Below are 12 crystals that contain indium. Their density, minimum direct gap and mean nearest-neighbour distance come from calculations with TPSS, run in VASP. One column needs no calculation at all. The mean atomic mass comes straight from the chemical formula.

```
crystal     structure  mean atomic mass (u)  density (g/cm³)  minimum direct gap (eV)  mean nearest-neighbour distance (Å)
Al2GaInSb4       Amm2                  90.7              4.8                      0.2                                2.700
InP          P4_2/mnm                  72.9              4.4                      0.7                                2.559
In4CO4         Cmc2_1                  59.5              5.2                      1.1                                2.108
In6WO12           R-3                  56.0              7.4                      2.1                                2.043
AlIn3N4            Cm                  53.4              6.1                      0.2                                2.032
InCuO2           R-3m                  52.6              6.2                      0.7                                1.940
Y2ScInN4         Pmmm                  49.2              6.0                      0.7                                2.352
YScInN3          P3m1                  48.5              6.2                      2.1                                2.327
ScInN2         Pmc2_1                  46.9              5.1                      2.1                                2.128
Al2GaInP4        Amm2                  45.3              3.4                      1.5                                2.395
YSc2InN4         R-3m                  43.7              5.8                      1.6                                2.304
Sc2AlInN4         R3m                  36.0              5.4                      1.7                                2.202
```

The largest mean nearest-neighbour distance in this set belongs to Al2GaInSb4, and the smallest mean nearest-neighbour distance belongs to InCuO2. Their values are 2.700 Å and 1.940 Å. For most crystals here, the mean nearest-neighbour distance and the density change in opposite directions. A larger mean nearest-neighbour distance usually comes with a lower density. The tendency does not hold everywhere. Take Y2ScInN4 and ScInN2. The mean nearest-neighbour distance of Y2ScInN4 is 2.352 Å and that of ScInN2 is 2.128 Å, so Y2ScInN4 has the larger mean nearest-neighbour distance. Even so, the density of Y2ScInN4 is higher than that of ScInN2, 6.0 g/cm³ compared with 5.1 g/cm³.